For 7 crystals that contain copper, the volume per atom, maximum atomic spin moment and density were calculated with BLYP in SIESTA and are given in the table.

```
crystal	volume per atom (Å³)	max. spin moment of an atom (μB)	density (g/cm³)
InCuF4 (Cmmm)	15.0	0.2	4.68
AlInCu2F8 (Immm)	14.2	0.1	4.10
ZnIn4CuO8 (F-43m)	14.0	0.6	6.09
V2CuO6 (C2/m)	13.4	0.6	3.59
Cu3RhN (Pm-3m)	12.1	0.3	8.42
CoCu (NiAs type)	11.8	1.6	8.58
Co3Cu (C2/m)	11.6	1.7	8.58
```

- A larger maximum atomic spin moment mostly goes with a smaller volume per atom in this table.
- An exception appears when ZnIn4CuO8 is compared with Cu3RhN. With a maximum atomic spin moment of 0.6 μB against 0.3 μB, ZnIn4CuO8 has the larger maximum atomic spin moment, while its volume per atom (14.0 Å³) is larger than that of Cu3RhN (12.1 Å³).
- Among these crystals, the maximum atomic spin moment is largest for Co3Cu (1.7 μB) and smallest for AlInCu2F8 (0.1 μB).